We calculated the density and volume per atom of 18 crystals that contain nitrogen with MACE-MPA-0, using MACE 0.3.16. The results are given in the table.

```
crystal           structure  density (g/cm³)  volume per atom (Å³)
Ba2N                   R-3m             4.45                35.878
Al2In2AsN3             P3m1             5.19                16.025
Sn3N4                 I-43d             6.31                15.491
ZrMoN                  P3m1             8.04                13.854
InN               NiAs type             8.13                13.152
NbN                wurtzite             6.85                12.960
Zr3CN2                 Immm             6.97                12.459
ZnInSiN3                 Cc             5.70                12.152
Y2Sc4Al3GaIn2N12         C2             5.44                11.516
HfTa2NbN4             P-6m2            13.06                10.957
TaNb3N4                Fmm2             9.80                10.919
ZrTi2N3              I4/mmm             5.94                10.661
Sc2AlGa2N5             I4mm             5.24                10.351
B2AsN                  P3m1             4.56                10.071
ScTi3N4                Cmmm             5.07                10.022
TaCrN2                  P-6            10.89                 9.951
LiSi2N3              Cmc2_1             2.95                 9.860
AlGa2N3                C2/c             6.22                 9.281
```

The density shows no clear trend with the volume per atom. We obtain the density as the mean atomic mass over the volume per atom. For masses in u and volumes in Å³, the factor 1.6605 converts the result to g/cm³.

The 3 crystals that contain tantalum have a mean density of 11.25 g/cm³. The others have a mean of 5.80 g/cm³. HfTa2NbN4 has the highest density, at 13.06 g/cm³, and LiSi2N3 the lowest, at 2.95 g/cm³.